# Table of ionisation energy, electron affinity and minimum direct gap for films with (100) faces

We have now calculated the ionisation energy, electron affinity and minimum direct gap for 8 films with (100) faces, using LDA in PySCF, and the results are collected in the table. The crystal structures were relaxed beforehand with PBEsol.

| crystal | crystal structure | film | ionisation energy (eV) | electron affinity (eV) | minimum direct gap (eV) |
|---|---|---|---|---|---|
| Al2InAs2P(100) | I-4m2 | 8.1 Å | 5.3 | 4.325 | 1.33 |
| Pb2SeS(100) | Pmn2_1 | 8.6 Å | 4.8 | 3.847 | 1.02 |
| In2SeS(100) | Pmn2_1 | 4.0 Å | 5.7 | 4.552 | 1.29 |
| GePbSeS(100) | Pmn2_1 | 6.1 Å | 4.8 | 4.398 | 0.84 |
| Al2InAsP2(100) | Imm2 | 8.0 Å | 5.7 | 4.446 | 1.54 |
| PbTe(100) | NiAs type | 8.9 Å | 4.8 | 4.246 | 0.88 |
| Si4C(100) | I-4m2 | 3.5 Å | 4.8 | 4.543 | 0.43 |
| Al5As4P(100) | Imm2 | 8.0 Å | 5.7 | 4.498 | 1.21 |

- Where the ionisation energy is higher, the minimum direct gap is usually larger too.
- Al5As4P(100) and Al2InAs2P(100) go against this. The ionisation energy of Al5As4P(100) is higher (5.7 eV versus 5.3 eV), but its minimum direct gap, 1.21 eV, is smaller than the 1.33 eV of Al2InAs2P(100).
- The minimum direct gap ranges from 0.43 eV for Si4C(100) up to 1.54 eV for Al2InAsP2(100).